Density of states near the Fermi level, volume per atom and density for a set of crystals that contain carbon

Below are 11 crystals that contain carbon. Their density of states near the Fermi level, volume per atom and density come from PBE calculations run in VASP.

| crystal | structure | DOS within 0.2 eV of the Fermi level (states/eV per atom) | volume per atom (Å³) | density (g/cm³) |
|---|---|---|---|---|
| NbW2CN2 | P3m1 | 0.337 | 10.657 | 13.001 |
| HfTi3C4 | C2/m | 0.148 | 10.811 | 7.106 |
| TaWC2 | P4/mmm | 0.409 | 10.864 | 14.857 |
| WSi3C4 | P3m1 | 0.234 | 11.136 | 5.893 |
| Nb2CO | P-6m2 | 0.124 | 11.370 | 7.807 |
| HfTiC2 | R-3m | 0.149 | 11.394 | 9.123 |
| TaCrC2 | P-6m2 | 0.678 | 11.708 | 9.111 |
| Ti3VCN | Imm2 | 0.535 | 12.554 | 4.862 |
| CaV2C2 | P4mm | 0.645 | 15.893 | 3.469 |
| HfSi2Ge2C | P3m1 | 0.408 | 16.653 | 6.514 |
| ZrSiSnC | Pmm2 | 0.683 | 18.730 | 5.542 |

Of the crystals in the table, ZrSiSnC has the largest volume per atom, 18.730 Å³, and NbW2CN2 the smallest, 10.657 Å³. Crystals with a larger volume per atom mostly have a lower density, though not in every case. HfTiC2 and HfTi3C4 go the other way. Although the volume per atom of HfTiC2 is larger (11.394 Å³ versus 10.811 Å³), its density of 9.123 g/cm³ is higher than the 7.106 g/cm³ found for HfTi3C4. HfTiC2 has the larger volume per atom but still the higher density. This follows from the heavier atoms in HfTiC2: 63 u on average, against 46 u in HfTi3C4. Density is mean atomic mass over volume per atom, and the mass difference outweighs the volume difference. The tendency also breaks for TaCrC2 and WSi3C4. The volume per atom is larger for TaCrC2 (11.708 Å³) than for WSi3C4 (11.136 Å³), yet the density is higher for TaCrC2 (9.111 g/cm³) than for WSi3C4 (5.893 g/cm³). The density of TaCrC2 is higher than that of WSi3C4 even though TaCrC2 has the larger volume per atom. The reason is that its atoms are heavier on average, 64 u against 40 u. Density is mean atomic mass divided by volume per atom, so the heavier atoms more than make up for the extra room. The mean volume per atom is 15.506 Å³ for the 3 crystals that contain silicon and 11.906 Å³ for those that do not. Compare HfTi3C4 and TaWC2. Their volumes per atom nearly match (10.811 Å³ against 10.864 Å³), while their densities are clearly apart (7.106 g/cm³ against 14.857 g/cm³). PBE usually gives volumes slightly larger than measured, and so densities slightly too low.